A table of band gap and density for crystals of space group Cmm2 that contain oxygen

We calculated the band gap and density of 7 crystals of space group Cmm2 that contain oxygen with SCAN, using VASP, and collected the results in the table. The mean atomic mass is not a calculated result. It follows directly from the formula.

```json
[
  {"crystal": "Ta2MoO8", "band gap (eV)": 1.583, "density (g/cm³)": 6.42, "mean atomic mass (u)": 53},
  {"crystal": "V2MoO8", "band gap (eV)": 1.042, "density (g/cm³)": 3.82, "mean atomic mass (u)": 30},
  {"crystal": "Mg2TaSb3O12", "band gap (eV)": 2.589, "density (g/cm³)": 6.48, "mean atomic mass (u)": 44},
  {"crystal": "WMoO6", "band gap (eV)": 1.463, "density (g/cm³)": 5.59, "mean atomic mass (u)": 47},
  {"crystal": "Mg2BiSb3O12", "band gap (eV)": 1.014, "density (g/cm³)": 6.53, "mean atomic mass (u)": 45},
  {"crystal": "Mg2Sb3AsO12", "band gap (eV)": 1.715, "density (g/cm³)": 5.88, "mean atomic mass (u)": 38},
  {"crystal": "Nb2MoO8", "band gap (eV)": 1.632, "density (g/cm³)": 4.37, "mean atomic mass (u)": 37}
]
```

Sorting by mean atomic mass does not sort the crystals by band gap in any clear way, so the two seem unrelated in this table.